Calculated mean nearest-neighbour distance, surface energy and density of states near the Fermi level of films that contain nitrogen

The table lists the mean nearest-neighbour distance, surface energy and density of states near the Fermi level of 7 films that contain nitrogen, all calculated with r2SCAN+D3(BJ) in the unnamed plane-wave code.

```
crystal        crystal structure    film  mean nearest-neighbour distance (Å)  surface energy (J/m²)  DOS within 0.2 eV of the Fermi level (states/eV per atom)
Sr2N(11-20)                 R-3m   9.5 Å                                2.424                   0.78                                                       0.35
Hf4N3(100)                I4/mmm  11.2 Å                                2.207                   2.01                                                       0.42
WMoN2(10-10)               P-3m1   9.8 Å                                2.109                   2.55                                                       0.37
Sc2VN3(10-10)              P-3m1  13.3 Å                                2.071                   3.04                                                       0.37
Ti6NO2(11-20)              P-31m  10.2 Å                                2.034                   3.22                                                       0.98
TiMoN(110)                I4_1md   5.9 Å                                1.970                   3.36                                                       0.86
NbN(11-20)             NiAs type   7.5 Å                                2.101                   3.36                                                       0.38
```

Taken over the whole table, a smaller mean nearest-neighbour distance is mostly found together with a higher density of states near the Fermi level. The tendency does not hold for Hf4N3(100) and Sc2VN3(10-10). Of the two, Hf4N3(100) has the higher density of states near the Fermi level (0.42 states/eV per atom against 0.37 states/eV per atom), while its mean nearest-neighbour distance is larger: 2.207 Å against 2.071 Å.